### Films with (110) faces compared by mean nearest-neighbour distance and work function

The table lists the mean nearest-neighbour distance and work function of 10 films with (110) faces, calculated with PBEsol in GPAW.

| crystal | crystal structure | film | mean nearest-neighbour distance (Å) | work function (eV) |
|---|---|---|---|---|
| Li3Ag(110) | Fm-3m | 9.1 Å | 2.74 | 3.276 |
| In(110) | bcc | 10.5 Å | 3.17 | 3.804 |
| Mg2AgAu(110) | – | 9 Å, Ag at the surface | 2.81 | 4.050 |
| Sc3In3Au2Pd4(110) | – | 7 Å, Pd at the surface | 2.77 | 4.051 |
| MgAu(110) | – | 9 Å, Au at the surface | 2.78 | 4.105 |
| Hf4CdAu(110) | – | 9 Å, Cd at the surface | 2.87 | 4.356 |
| Al2Pt3Ge(110) | – | 13 Å, Ge at the surface | 2.60 | 4.617 |
| AlCu2Au(110) | Pmmm | 6.6 Å | 2.57 | 4.868 |
| RuGe(110) | CsCl type | 12.7 Å | 2.55 | 4.945 |
| CuAu(110) | P4/mmm | 16.0 Å | 2.67 | 5.009 |

In most pairs of crystals, the one with the larger mean nearest-neighbour distance has the smaller work function. Hf4CdAu(110) and Li3Ag(110) go against this tendency: Hf4CdAu(110) has the larger mean nearest-neighbour distance (2.87 Å against 2.74 Å), yet its work function is larger (4.356 eV against 3.276 eV). In(110) has the largest mean nearest-neighbour distance in the table, 3.17 Å, and RuGe(110) the smallest, 2.55 Å.